The table below collects the minimum direct gap and density for 11 crystals that contain selenium. Every value comes from a vdW-DF-C09 calculation carried out in SIESTA 5.4.2.

| crystal | structure | minimum direct gap (eV) | density (g/cm³) |
|---|---|---|---|
| Bi2Se3 | R-3m | 0.180 | 7.521 |
| GeSnBi4Se8 | C2/m | 0.191 | 7.192 |
| GaAgSe2 | I-42d | 0.293 | 5.507 |
| Pb2TeSe | P3m1 | 0.829 | 6.613 |
| ZrHf2Se5S | P3m1 | 0.951 | 6.659 |
| MoSeS | P3m1 | 0.970 | 6.055 |
| Zn2SeS | R3m | 1.594 | 4.850 |
| Zn2SeS | Cm | 1.650 | 4.692 |
| LaCuSeO | P4/nmm | 1.778 | 6.960 |
| Al2SeS | P-6m2 | 2.349 | 2.951 |
| Mg2SeS | Cm | 2.844 | 2.670 |

The density ranges from 2.670 g/cm³ for Mg2SeS up to 7.521 g/cm³ for Bi2Se3. As a rule, though not without exceptions, the crystals whose density is higher are those whose minimum direct gap is smaller. An example that runs the other way is LaCuSeO, whose density of 6.960 g/cm³ is higher than the 5.507 g/cm³ of GaAgSe2, while its minimum direct gap, 1.778 eV, is larger than the 0.293 eV found for GaAgSe2. Taken together, the 6 crystals in the table that contain sulfur reach a mean density of 4.646 g/cm³, while the others average 6.759 g/cm³.